For 9 crystals of space group Pmmm, the minimum direct gaps given below were calculated with GLLB-SC using GPAW. All structures are those obtained by prior relaxation with r2SCAN. Mean atomic mass is fixed by the formula and needs no calculation.

| crystal | mean atomic mass (u) | minimum direct gap (eV) |
|---|---|---|
| Si3GeO8 | 24 | 6.60 |
| Zr3HfO8 | 48 | 6.34 |
| SnSiO4 | 35 | 4.16 |
| ZrTiO4 | 34 | 3.90 |
| HfTiO4 | 48 | 3.90 |
| HfTiSi2O8 | 34 | 3.52 |
| TlPbI2Br | 149 | 2.66 |
| Y3ScIn2N6 | 52 | 1.30 |
| Pb8Se5S3 | 134 | 0.93 |

Pb8Se5S3 has the smallest minimum direct gap (0.93 eV), and Si3GeO8 the largest (6.60 eV). The mean atomic mass broadly runs against the minimum direct gap: crystals whose minimum direct gap is larger mostly have a lower mean atomic mass.

Zr3HfO8 departs from this: its minimum direct gap is larger than that of HfTiSi2O8 (6.34 eV against 3.52 eV), yet its mean atomic mass is higher (48 u against 34 u). The minimum direct gap averages 4.74 eV among the 6 crystals that contain oxygen and 1.63 eV among the rest.